We calculated the maximum atomic spin moment, degree of spin polarisation near the Fermi level, density and lattice parameter a of 12 crystals with the Heusler structure that contain cobalt with r2SCAN, using GPAW, and the results are given below.

```json
[
  {"crystal": "VAlCo2", "max. spin moment of an atom (μB)": 1.1, "degree of spin polarisation (%)": 99, "density (g/cm³)": 6.90, "a (Å)": 5.734},
  {"crystal": "AlFeCo2", "max. spin moment of an atom (μB)": 2.9, "degree of spin polarisation (%)": 29, "density (g/cm³)": 7.31, "a (Å)": 5.672},
  {"crystal": "CrCo2Ge", "max. spin moment of an atom (μB)": 2.2, "degree of spin polarisation (%)": 96, "density (g/cm³)": 8.72, "a (Å)": 5.696},
  {"crystal": "MnGaCo2", "max. spin moment of an atom (μB)": 2.9, "degree of spin polarisation (%)": 14, "density (g/cm³)": 8.73, "a (Å)": 5.693},
  {"crystal": "MnCo2Ge", "max. spin moment of an atom (μB)": 3.2, "degree of spin polarisation (%)": 83, "density (g/cm³)": 8.82, "a (Å)": 5.697},
  {"crystal": "MnCo2Sn", "max. spin moment of an atom (μB)": 3.3, "degree of spin polarisation (%)": 21, "density (g/cm³)": 9.15, "a (Å)": 5.959},
  {"crystal": "ZnCo2Ge", "max. spin moment of an atom (μB)": 0.6, "degree of spin polarisation (%)": 30, "density (g/cm³)": 9.24, "a (Å)": 5.688},
  {"crystal": "CdCo2Ge", "max. spin moment of an atom (μB)": 0.9, "degree of spin polarisation (%)": 33, "density (g/cm³)": 9.49, "a (Å)": 5.963},
  {"crystal": "Al2CoPt", "max. spin moment of an atom (μB)": 1.3, "degree of spin polarisation (%)": 37, "density (g/cm³)": 9.69, "a (Å)": 5.955},
  {"crystal": "MnCo2Pb", "max. spin moment of an atom (μB)": 3.5, "degree of spin polarisation (%)": 23, "density (g/cm³)": 11.23, "a (Å)": 6.079},
  {"crystal": "NbCo2Pt", "max. spin moment of an atom (μB)": 1.8, "degree of spin polarisation (%)": 21, "density (g/cm³)": 12.07, "a (Å)": 6.067},
  {"crystal": "NbCo2Ir", "max. spin moment of an atom (μB)": 1.9, "degree of spin polarisation (%)": 17, "density (g/cm³)": 12.22, "a (Å)": 6.029}
]
```

- As a tendency, crystals with a larger lattice parameter a also showed a higher density.
- This did not hold for VAlCo2 and ZnCo2Ge. VAlCo2 had a larger lattice parameter a (5.734 Å, against 5.688 Å for ZnCo2Ge), and yet its density was lower: 6.90 g/cm³ against 9.24 g/cm³.
- The tendency also failed for MnCo2Pb and NbCo2Ir. Here MnCo2Pb was the crystal with the larger lattice parameter a, 6.079 Å compared with 6.029 Å, and still its density was lower than that of NbCo2Ir: 11.23 g/cm³ against 12.22 g/cm³.
- At the top of the range in density stood NbCo2Ir with 12.22 g/cm³, and at the bottom VAlCo2 with 6.90 g/cm³.
- For MnCo2Ge 8.82 g/cm³, MnCo2Sn 9.15 g/cm³, MnCo2Pb 11.23 g/cm³, the density went up with each step down the group.